Crystals of three elements: elastic constant C12 and maximum zone-centre phonon frequency without LO shift

For 9 crystals of three elements, SevenNet-0 calculations in SevenNet yield the elastic constant C12 and maximum zone-centre phonon frequency without LO shift shown in the table.

```
crystal            C12 (GPa)  max. phonon at Γ, no LO shift (cm⁻¹)
Mg4CdS5 (R3m)           39.1                                350.02
NaInF4 (R-3m)           64.6                                451.21
Mg6HgO7 (I4/mmm)        92.2                                596.79
Al6CoNi2 (I4/mmm)      106.6                                310.33
AlCuO2 (P3m1)          107.0                                817.62
Al2CoCu (Heusler)      143.4                                256.53
Ni4Si3Ge (R3)          156.5                                343.99
TiNbCo6 (P4/mmm)       174.1                                235.40
TaNbW2 (F-43m)         251.9                                161.77
```

- AlCuO2 has the highest maximum zone-centre phonon frequency without LO shift in the table, at 817.62 cm⁻¹, and TaNbW2 the lowest, at 161.77 cm⁻¹.
- Crystals with a higher maximum zone-centre phonon frequency without LO shift mostly have a lower elastic constant C12.
- Compare AlCuO2 and Mg4CdS5. The maximum zone-centre phonon frequency without LO shift of AlCuO2 is higher, 817.62 cm⁻¹ against 350.02 cm⁻¹, yet its elastic constant C12 of 107.0 GPa is higher than the 39.1 GPa of Mg4CdS5.
- Mg4CdS5 and Ni4Si3Ge share almost the same maximum zone-centre phonon frequency without LO shift (350.02 cm⁻¹, 343.99 cm⁻¹) and still differ clearly in elastic constant C12 (39.1 GPa, 156.5 GPa).
- Crystals that contain cobalt, 3 in all, average 267.42 cm⁻¹ in maximum zone-centre phonon frequency without LO shift, against 453.57 cm⁻¹ for the remainder.